The table lists surface energy and mean nearest-neighbour distance for 11 films with (001) faces, calculated with PET-OMAD-S in UPET.

| crystal | crystal structure | film | surface energy (J/m²) | mean nearest-neighbour distance (Å) |
|---|---|---|---|---|
| ZrTi2N3(001) | Immm | 18.4 Å | 3.2 | 2.1025 |
| NbV2Si6(001) | C222 | 19.3 Å | 2.2 | 2.4793 |
| SnO2(001) | rutile | 4.9 Å | 2.1 | 1.9709 |
| TiC(001) | rock salt | 4.3 Å | 2.0 | 2.0656 |
| Hf3CN2(001) | I4/mmm | 6.9 Å | 1.3 | 2.2223 |
| Hf2TiN3(001) | I4/mmm | 6.7 Å | 1.2 | 2.1429 |
| TiNbN2(001) | I4_1/amd | 6.4 Å | 1.1 | 2.0837 |
| Ba2PbO4(001) | I4/mmm | 19.9 Å | 0.6 | 2.2900 |
| Li2O(001) | Pnma | 5.8 Å | 0.6 | 1.8538 |
| Pb3Te2Se(001) | Immm | 6.7 Å | 0.5 | 3.0707 |
| CaSO4(001) | Cmcm | 14.0 Å | 0.3 | 1.6241 |

The largest mean nearest-neighbour distance belongs to Pb3Te2Se(001), at 3.0707 Å. The smallest belongs to CaSO4(001), at 1.6241 Å. No clear connection between surface energy and mean nearest-neighbour distance is apparent here.